### Crystals of four elements: formation energy, effective hole mass and effective electron mass

For 7 crystals of four elements, PBEsol calculations in SIESTA yield the formation energy, effective hole mass and effective electron mass shown in the table. Unlike the other columns, the mean atomic mass follows from the formula rather than from the calculations.

```
crystal,structure,formation energy (eV/atom),mean atomic mass (u),hole mass (mₑ),electron mass (mₑ)
GaInHgSe4,Aem2,-0.494,100,0.6,0.070
Li4Zn4As3P,P-43m,-0.501,45,0.1,0.075
CdPbSeS,R3m,-0.572,108,0.5,0.204
Mg2ZnHg3O6,C2/m,-1.359,68,1.7,0.402
YAlGaN3,Cc,-1.379,38,1.2,0.608
Zn2SiSnO6,R3,-1.919,37,2.1,0.255
Zr2GeSnO8,P2/m,-2.524,42,1.8,0.348
```

The formation energy and the effective hole mass mostly move in opposite directions across the table. GaInHgSe4 and Li4Zn4As3P go the other way. GaInHgSe4 has the higher formation energy, -0.494 eV/atom against -0.501 eV/atom, and still its effective hole mass is larger, 0.6 mₑ against 0.1 mₑ.